This table holds calculated density, maximum zone-centre phonon frequency without LO shift, volume per atom and minimum optical phonon frequency for 13 crystals of space group Pm. The calculations used SevenNet-0+D3(BJ) as implemented in SevenNet.

\begin{tabular}{lrrrr}
\hline
crystal & density (g/cm³) & max. phonon at Γ, no LO shift (cm⁻¹) & volume per atom (Å³) & min. optical phonon at Γ (cm⁻¹) \\
\hline
InSb3Te5Se & 6.6 & 167 & 30.21 & 36.02 \\
GaIn3Se4 & 5.3 & 251 & 28.37 & 31.98 \\
GeSn3Se7S & 5.7 & 264 & 24.45 & 19.13 \\
GaIn3Se2S2 & 4.9 & 286 & 26.82 & 33.00 \\
Zr3HfSe6S2 & 5.8 & 305 & 23.60 & 24.18 \\
In8As3P5 & 5.1 & 330 & 26.36 & 51.18 \\
Ga8As3P5 & 4.6 & 337 & 21.10 & 72.39 \\
Mo4TeSe7 & 7.1 & 346 & 20.74 & 15.96 \\
NbInP2Br2 & 5.0 & 381 & 24.00 & 24.82 \\
W4Te3S5 & 8.8 & 400 & 20.21 & 12.59 \\
Mo2TeSeS2 & 6.4 & 400 & 20.01 & 13.18 \\
Al8As3P5 & 2.9 & 414 & 21.17 & 86.23 \\
Mg3Zn4CdO8 & 4.8 & 588 & 12.55 & 63.94 \\
\hline
\end{tabular}

Range of the volume per atom: from 12.55 Å³ for Mg3Zn4CdO8 to 30.21 Å³ for InSb3Te5Se. A larger volume per atom mostly goes with a lower maximum zone-centre phonon frequency without LO shift in this table. NbInP2Br2 has a larger volume per atom than Ga8As3P5 (24.00 Å³ against 21.10 Å³). Its maximum zone-centre phonon frequency without LO shift is nevertheless higher: 381 cm⁻¹ against 337 cm⁻¹.